### Table of density of states near the Fermi level and work function: films with (100) faces

The table below lists the density of states near the Fermi level and work function of 12 films with (100) faces, all calculated with rev-vdW-DF2 in VASP 6.6.1. These runs used structures relaxed previously with r2SCAN.

```
crystal          crystal structure    film  DOS within 0.2 eV of the Fermi level (states/eV per atom)  work function (eV)
ThSb2(100)                  P4/nmm  10.9 Å                                                       0.54               4.286
TiNbSi2Ge2(100)                 C2   8.5 Å                                                       0.54               4.459
NbAl3(100)                  I4/mmm   9.6 Å                                                       0.47               4.551
YRu2Si2(100)                I4/mmm   4.1 Å                                                       0.98               4.563
TiWSi2(100)                 Pmn2_1   7.9 Å                                                       0.76               4.566
TaW2Mo2(100)                  C2/m  19.4 Å                                                       0.63               4.612
VNi2(100)                     Immm   5.0 Å                                                       1.50               4.637
InBiS2(100)                 P2_1/m  12.5 Å                                                       0.14               4.716
NiGe(100)                     Pnma  10.6 Å                                                       0.45               4.836
Al4CoNiRu2(100)             I4/mmm  10.4 Å                                                       0.64               5.006
Pt2SiGe(100)                  Pmma   4.9 Å                                                       0.17               5.145
RuWO4(100)                    Cmmm  13.5 Å                                                       0.60               5.929
```

For work function, the extremes are RuWO4(100) at 5.929 eV and ThSb2(100) at 4.286 eV, the former being the largest and the latter the smallest in the set. Sorting by work function does not bring the density of states near the Fermi level into any recognisable order here. With a work function of 4.612 eV, TaW2Mo2(100) is very near VNi2(100) at 4.637 eV. The density of states near the Fermi level is another matter: 0.63 states/eV per atom against 1.50 states/eV per atom.